**Results for crystals of space group P2_1/c that contain oxygen: maximum atomic spin moments**

This table holds calculated values of maximum atomic spin moments for 18 crystals of space group P2_1/c that contain oxygen. The calculations used r2SCAN and were run in VASP. Before these calculations, all structures were relaxed with a different method, PBE+U. No calculation was needed for the mean atomic mass, which follows from the formula.

```
crystal      max. spin moment of an atom (μB)  mean atomic mass (u)
VNiSb2O6                                 1.67                    45
Cs4Rb2V2O7                               0.86                    61
Ca2VWO6                                  2.37                    41
Na2Co2O3                                 2.49                    30
Sr2NiB2O6                                1.66                    32
La2MnCoO6                                3.05                    49
Tl2Fe2O3                                 3.52                    81
La2MnFeO6                                4.02                    48
VS2O6                                    1.06                    23
NiSeO3F                                  1.48                    34
Sr2FeB2O6                                3.65                    32
CrIn2NiO6                                2.31                    44
Fe3Si2O8                                 4.10                    27
MnCo2P2O8                                4.59                    28
Sr2Ca2Mn2O7                              3.65                    37
Sr2CoB2O6                                2.65                    32
Ni3P2O8                                  1.72                    28
Rb3VO3                                   1.65                    51
```

We find no clear link between the maximum atomic spin moment and the mean atomic mass for this set of crystals. Averaged over the 4 crystals that contain manganese, the maximum atomic spin moment is 3.83 μB. The remaining crystals average 2.23 μB.